Crystals that contain carbon: calculated maximum zone-centre phonon frequency without LO shift and bulk modulus

The values in the table below are the maximum zone-centre phonon frequency without LO shift and bulk modulus of 12 crystals that contain carbon, calculated with PET-OMat-S using UPET. The mean atomic mass follows from the formula of each crystal and is not one of the calculated results.

```
crystal,"max. phonon at Γ, no LO shift (cm⁻¹)",mean atomic mass (u),bulk modulus (GPa)
TiIn3C3 (P6_3/mmc),683,61.19,96.19
NbGaC2 (P6_3mc),762,46.66,145.89
ZrSiC2 (R3m),749,35.83,152.74
Si4PbC5 (I-4m2),848,37.96,176.70
HfTaC2 (P-4m2),709,95.87,187.32
TiVCr4C4 (C2/m),700,35.48,203.51
HfCrC2 (P4/mmm),705,63.63,231.59
Hf3V2CN4 (R3m),634,70.54,235.57
ZrNbC2 (P-3m1),659,52.04,247.04
Ta2NbMo2C5 (I4/mmm),634,70.68,305.59
Ta2V3CN4 (Amm2),669,58.28,331.07
Ta4WC5 (Immm),638,96.77,334.39
```

Of all the crystals in the table, Ta4WC5 has the highest bulk modulus, at 334.39 GPa, while TiIn3C3 has the lowest, at 96.19 GPa. The maximum zone-centre phonon frequency without LO shift and the bulk modulus broadly run against each other here, so that a higher maximum zone-centre phonon frequency without LO shift usually comes with a lower bulk modulus.

Not every pair fits, though. Si4PbC5 has a maximum zone-centre phonon frequency without LO shift of 848 cm⁻¹ and TiIn3C3 one of 683 cm⁻¹, so Si4PbC5 is the one with the higher maximum zone-centre phonon frequency without LO shift, and still its bulk modulus of 176.70 GPa is higher than the 96.19 GPa of TiIn3C3. A further case is Ta2V3CN4 set against Hf3V2CN4. Even though the maximum zone-centre phonon frequency without LO shift of Ta2V3CN4 (669 cm⁻¹) is higher than that of Hf3V2CN4 (634 cm⁻¹), its bulk modulus is higher, at 331.07 GPa compared with 235.57 GPa for Hf3V2CN4. The 4 crystals that contain tantalum have a mean bulk modulus of 289.59 GPa, while the others average 186.15 GPa.

Calculations like these leave open whether all of the crystals can be made, and some have so far only been described on paper.